For 17 crystals that contain arsenic we collect here the formation energy and volume per atom, obtained from calculations with PBEsol in GPAW. Unlike the other columns, the mean atomic mass is not calculated but read off from the formula.

| crystal | structure | mean atomic mass (u) | formation energy (eV/atom) | volume per atom (Å³) |
|---|---|---|---|---|
| Al3BiAs2 | I-4m2 | 73 | −0.2095 | 25.65 |
| In4SbAs3 | Cm | 101 | −0.1601 | 29.55 |
| B2AsN | P3m1 | 28 | 0.0998 | 9.66 |
| NbWAs2P2 | Cm | 81 | −0.4668 | 16.22 |
| Sc2ZrAs2Se2 | Pmmm | 70 | −1.2840 | 21.82 |
| Ga3In4As7 | C2 | 85 | −0.2398 | 25.80 |
| Sc4AlGaAs6 | P3m1 | 61 | −0.6483 | 26.06 |
| Sr3As2 | Fdd2 | 83 | −1.0126 | 35.69 |
| Na3AsS4 | P-42_1c | 34 | −0.7818 | 21.43 |
| Mn2FeAs6C6 | P-31m | 46 | 1.3986 | 19.40 |
| Ga5SbAs6 | P3m1 | 77 | −0.1521 | 24.53 |
| In2AsP | P3m1 | 84 | −0.2063 | 26.66 |
| ZnGeAs2 | Ama2 | 72 | −0.0947 | 22.52 |
| InPbAsSe | R3m | 119 | −0.1504 | 32.93 |
| Al2In4AsPN4 | Cm | 56 | −0.2119 | 17.05 |
| KHgAs | P6_3mc | 105 | −0.2997 | 32.69 |
| Ti4ZnAs4Se | I4/mmm | 64 | −0.5071 | 19.36 |

- Crystals with a higher mean atomic mass mostly show a larger volume per atom too, even if a few do not follow this pattern.
- The tendency breaks down for NbWAs2P2 and Sc4AlGaAs6: NbWAs2P2 has the higher mean atomic mass of the two (81 u against 61 u), yet its volume per atom (16.22 Å³) is smaller than that of Sc4AlGaAs6 (26.06 Å³).
- A further exception involves In4SbAs3 and Sr3As2: In4SbAs3 has the higher mean atomic mass (101 u against 83 u), yet its volume per atom is smaller than that of Sr3As2 (29.55 Å³ against 35.69 Å³).